Table of density of states near the Fermi level, net spin moment per atom, mean nearest-neighbour distance and formation energy for crystals that contain oxygen

The table lists the density of states near the Fermi level, net spin moment per atom, mean nearest-neighbour distance and formation energy of 15 crystals that contain oxygen, calculated with PBEsol in VASP 6.6.1.

```
crystal             DOS within 0.2 eV of the Fermi level (states/eV per atom)  net moment per atom (μB)  mean nearest-neighbour distance (Å)  formation energy (eV/atom)
VCuTeO (P4/nmm)                                                         0.514                      0.52                                2.308                      -0.810
BaCaVO4 (I4mm)                                                          0.364                      0.12                                2.099                      -2.816
MnFeBi2O6 (R-3)                                                         0.393                      0.70                                2.023                      -1.396
Sr2VMnO6 (P4/mmm)                                                       0.205                      0.28                                2.043                      -2.660
Sr2TiCrO6 (P4/mmm)                                                      0.305                      0.20                                2.069                      -2.894
NbCrO4 (Cmmm)                                                           0.194                      0.50                                1.967                      -2.435
NbMnO4 (I-4m2)                                                          0.228                      0.65                                1.982                      -2.274
Sr2RuGeO6 (I4/m)                                                        0.424                      0.20                                2.039                      -2.095
DyZnPO (R-3m)                                                           1.632                      1.23                                2.303                      -1.873
Nd2FeCoO6 (P4/mmm)                                                      2.031                      1.04                                2.017                      -2.307
Pr2CuO4 (I4/mmm)                                                        1.935                      0.50                                2.158                      -2.761
Sc2AlFeO6 (Fm-3m)                                                       0.327                      0.10                                1.956                      -2.468
Sr2FeCoO6 (Fm-3m)                                                       0.422                      0.56                                2.044                      -1.976
TiFe3O6 (R3)                                                            0.560                      1.00                                1.921                      -1.783
La2NiSiO6 (P4/mmm)                                                      0.162                      0.05                                1.969                      -2.776
```

Of all entries, DyZnPO has the largest net spin moment per atom (1.23 μB) and La2NiSiO6 the smallest net spin moment per atom (0.05 μB). There is a tendency for the formation energy to be higher when the net spin moment per atom is larger. Nd2FeCoO6 and VCuTeO go against this tendency. Nd2FeCoO6 has the larger net spin moment per atom (1.04 μB against 0.52 μB), yet its formation energy is lower: -2.307 eV/atom against -0.810 eV/atom.